Table of work function and density of states near the Fermi level for films with (001) faces

The table lists the work function and density of states near the Fermi level of 9 films with (001) faces, calculated with PBE in SIESTA. These calculations start from structures that had already been relaxed with PBEsol.

| crystal | crystal structure | film | work function (eV) | DOS within 0.2 eV of the Fermi level (states/eV per atom) |
|---|---|---|---|---|
| Hf2TiC3(001) | Immm | 4.8 Å | 3.05 | 0.4 |
| Pt(001) | fcc | 13.7 Å | 5.49 | 1.9 |
| TiSi2(001) | – | 11 Å, Ti at the surface | 3.46 | 0.6 |
| ScSe(001) | rock salt | 13.5 Å | 2.85 | 0.6 |
| TiW(001) | P2_1/m | 5.1 Å | 2.75 | 1.9 |
| MnFe2(001) | Fmmm | 11.9 Å | 4.60 | 1.2 |
| TiNbN2(001) | I4_1/amd | 10.7 Å | 2.87 | 0.5 |
| NiB(001) | Cmcm | 7.4 Å | 5.05 | 0.3 |
| HfTaC2(001) | – | 9 Å, Hf at the surface | 3.12 | 0.3 |

Knowing the work function of a crystal in this set gives little indication of its density of states near the Fermi level. Splitting the table, the 4 crystals that contain titanium give a mean work function of 3.03 eV, while the others give 4.22 eV. Of the crystals listed, Pt(001) has the largest work function (5.49 eV) and TiW(001) the smallest (2.75 eV).